Layer spacing and band gap computed for a set of sheets that contain indium

For 8 sheets that contain indium, the layer spacing and band gap were calculated with rev-vdW-DF2 in Quantum ESPRESSO and are given in the table.

| crystal | form | layer spacing (Å) | band gap (eV) |
|---|---|---|---|
| InSiTe3 | 2 layers | 7.1259 | 0.54 |
| GaInSeS | 2 layers | 8.1514 | 1.09 |
| GaIn5Se4S2 | 2 layers | 8.3114 | 0.97 |
| InBr3 | 3 layers | 6.3544 | 2.42 |
| InSe | 3 layers | 4.6209 | 1.24 |
| Ga2In2SeS3 | 2 layers | 8.0708 | 1.28 |
| In2GeTe4 | 2 layers | 13.3180 | 0.00 |
| InGeBiTe4 | 2 layers | 13.8447 | 0.00 |

The layer spacing ranges from 4.6209 Å for InSe to 13.8447 Å for InGeBiTe4. The layer spacing tends to fall as the band gap rises across the table. GaInSeS has a larger band gap than InSiTe3, 1.09 eV against 0.54 eV. Its layer spacing is nevertheless larger, 8.1514 Å against 7.1259 Å. For the 3 crystals that contain tellurium, the mean layer spacing is 11.4295 Å, against 7.1018 Å for the rest.